**Computed distance to the site's neighbours, change in volume per atom and density of states near the Fermi level of point defects in crystals that contain platinum**

Calculations with PBEsol in VASP 6.6.1 gave the distance to the site's neighbours, change in volume per atom and density of states near the Fermi level for 8 point defects in crystals that contain platinum, which are tabulated below.

\begin{tabular}{lrrrrr}
\hline
crystal & crystal structure & defect & mean distance to neighbours (Å) & change in volume (\%) & DOS within 0.4 eV of the Fermi level (states/eV per atom) \\
\hline
InCuAgPt & Pmmm & 12.5\% Zn & 2.820 & 0.30 & 0.35 \\
PdPt3Si3Ge & Pm & 16.7\% Al & 2.649 & 0.30 & 0.24 \\
PtRhW6 & P4/mmm & Au-doped, cell of 32 atoms & 2.810 & 0.26 & 0.83 \\
ZnPt3 & Cu3Au type & Ir-doped, cell of 32 atoms & 2.726 & -0.17 & 0.75 \\
NiPtIr2Si4 & Pm & Ru-doped, cell of 32 atoms & 2.579 & -0.26 & 0.25 \\
MnCoPd3Pt3 & P-4m2 & 8.33\% Cu & 2.668 & -0.66 & 1.13 \\
PdPtTe4 & P-3m1 & Se-doped, cell of 24 atoms & 2.589 & -1.05 & 0.44 \\
PtSb2 & Pa-3 & Co-doped, cell of 24 atoms & 2.550 & -1.66 & 0.29 \\
\hline
\end{tabular}

The extremes of the distance to the site's neighbours were 2.820 Å for InCuAgPt with 12.5% Zn and 2.550 Å for Co-doped PtSb2. Crystals with a larger distance to the site's neighbours mostly showed a larger change in volume per atom as well.

The comparison of Ir-doped ZnPt3 with PdPt3Si3Ge with 16.7% Al ran counter to this: a distance to the site's neighbours of 2.726 Å against 2.649 Å came with a change in volume per atom of -0.17 % against 0.30 %, so the change in volume per atom of Ir-doped ZnPt3 was smaller. The crystals Ru-doped NiPtIr2Si4 and Se-doped PdPtTe4 had nearly the same distance to the site's neighbours (2.579 Å and 2.589 Å) but clearly different values of change in volume per atom (-0.26 % and -1.05 %).